Crystals that contain calcium: band gaps

For 9 crystals that contain calcium, we calculated band gaps with PBE, using Quantum ESPRESSO 7.5. The results are given in the following table. Before these calculations, all structures were relaxed with LDA. Note on the table: the mean atomic mass follows from the formula and is not an output of the calculations.

\begin{tabular}{lrrr}
\hline
crystal & structure & band gap (eV) & mean atomic mass (u) \\
\hline
SrCaTi2O6 & I-42m & 2.38 & 31.94 \\
CaMoO4 & I4\_1/a & 3.41 & 33.34 \\
CaCuO2 & P4/mmm & 0.00 & 33.91 \\
CaZnO2 & P3m1 & 1.76 & 34.36 \\
BaCaTi2O6 & I-42m & 2.14 & 36.91 \\
Ca2TaAlO6 & P4/mmm & 1.84 & 38.41 \\
CaSnO3 & Pnma & 2.89 & 41.36 \\
CaTi2PbO6 & I-42m & 1.88 & 43.90 \\
Ca2HfSnO6 & P2\_1/c & 4.66 & 47.34 \\
\hline
\end{tabular}

Comparing the mean atomic mass with the band gap across the table reveals no consistent pattern. A similar mean atomic mass does not imply a similar band gap here. For CaMoO4 the mean atomic mass is 33.34 u and the band gap 3.41 eV, for CaCuO2 the mean atomic mass is 33.91 u and the band gap 0.00 eV. The band gap ranges from 0.00 eV for CaCuO2 to 4.66 eV for Ca2HfSnO6.